I have now computed density of states near the Fermi level and maximum atomic spin moment for 11 films with (100) faces with r2SCAN, running the unnamed code, and the results are collected in the following table. I did not relax the structures in this step. They come from an earlier relaxation with PBEsol.

```
crystal            crystal structure                    film  DOS within 0.2 eV of the Fermi level (states/eV per atom)  max. spin moment of an atom (μB)
Th2CoN3(100)                    Immm                   3.5 Å                                                       0.43                             1.102
ZrTiCoSi2(100)                 I-4m2                   5.6 Å                                                       0.49                             1.210
Co2Si(100)                      Pnma                   7.2 Å                                                       0.74                             1.916
ThFe2Si2(100)                 I4/mmm                   6.0 Å                                                       0.71                             2.031
MnCoTeC(100)                  Pmn2_1                   8.8 Å                                                       0.42                             2.468
Mn5Fe3Os2B10(100)                  –  7 Å, Os at the surface                                                       0.46                             2.906
FeCo2Ni2(100)                   C2/m                  14.2 Å                                                       0.91                             2.953
MnFe5(100)                      P2/m                   7.2 Å                                                       0.76                             2.973
NaMnP(100)                    P4/nmm                  11.1 Å                                                       0.46                             3.080
FeNi(100)                         C2                   6.0 Å                                                       0.67                             3.097
Mn2Fe2Co(100)                   C2/m                   5.7 Å                                                       0.62                             3.579
```

FeCo2Ni2(100) comes out with the highest density of states near the Fermi level in the table, 0.91 states/eV per atom, while the lowest density of states near the Fermi level, 0.42 states/eV per atom, belongs to MnCoTeC(100). I looked for a trend between density of states near the Fermi level and maximum atomic spin moment but found none that is clear in these data. Averaged over the 6 crystals that contain iron, the density of states near the Fermi level is 0.69 states/eV per atom. For the rest it is 0.51 states/eV per atom.